Below are calculated minimum direct gaps for 6 crystals of three elements. The method throughout is PBEsol, and the code is GPAW 26.7.0. No calculation is needed for the mean atomic mass: it follows from the chemical formula.

| crystal | structure | minimum direct gap (eV) | mean atomic mass (u) |
|---|---|---|---|
| Rb2BrCl | P4/mmm | 4.33 | 71.57 |
| NaSbSe2 | R-3m | 0.88 | 75.67 |
| Mg4Ta2S9 | P-3c1 | 0.99 | 49.84 |
| Zn2SnF6 | P-62m | 3.24 | 40.38 |
| GeSnO2 | P2_1/m | 1.87 | 55.83 |
| Na7AgO4 | R-3m | 1.12 | 27.73 |

The minimum direct gap ranges from 0.88 eV for NaSbSe2 up to 4.33 eV for Rb2BrCl. Plotting the minimum direct gap against the mean atomic mass for this set gives no clear pattern.